The table lists the Fermi velocity and density of states near the Fermi level of 16 crystals that contain tantalum, calculated with r2SCAN+rVV10 in VASP. The geometries used here were relaxed with r2SCAN in an earlier step.

```
crystal,structure,mean Fermi velocity (×10⁵ m/s),DOS within 0.2 eV of the Fermi level (states/eV per atom)
TaC,rock salt,10.2,0.3
TaNbCN,P4/mmm,8.5,0.4
TiTaCN,P4/mmm,8.3,0.3
HfTaB2,P4/mmm,8.3,0.3
ZrTaB2,P4/mmm,8.1,0.3
ZrTaC2,P4/mmm,8.0,0.3
TaC,zinc blende,7.6,0.3
TaWMo,Fmm2,7.5,0.5
TaVCN,P4/mmm,5.3,0.5
ZrTaSi2,P4/mmm,5.0,0.5
ZrTaGe2,P4/mmm,4.9,0.5
TaAlRhRu,P4mm,4.6,0.5
TaAg,P4/nmm,4.4,0.8
TaNbRu2,P4/mmm,4.2,0.8
TaRuCN,P4/mmm,3.9,0.7
TaNbCN,Pmm2,3.7,0.5
```

Of all entries, TaC (rock salt) reaches the highest Fermi velocity (10.2 ×10⁵ m/s) and TaNbCN (Pmm2) the lowest (3.7 ×10⁵ m/s). As the density of states near the Fermi level increases, the Fermi velocity mostly decreases. Compare TaNbCN (P4/mmm) with ZrTaC2: the density of states near the Fermi level is 0.4 states/eV per atom against 0.3 states/eV per atom, while the Fermi velocity is 8.5 ×10⁵ m/s against 8.0 ×10⁵ m/s, so TaNbCN (P4/mmm) has the higher Fermi velocity despite the higher density of states near the Fermi level. The comparison of TaAg with TaNbCN (Pmm2) gives one more exception. Although TaAg has the higher density of states near the Fermi level (0.8 states/eV per atom against 0.5 states/eV per atom), its Fermi velocity is higher than that of TaNbCN (Pmm2) (4.4 ×10⁵ m/s against 3.7 ×10⁵ m/s). Replacing one element by the next heavier one in its group lowers the Fermi velocity each time: ZrTaC2 8.0 ×10⁵ m/s, ZrTaSi2 5.0 ×10⁵ m/s, ZrTaGe2 4.9 ×10⁵ m/s.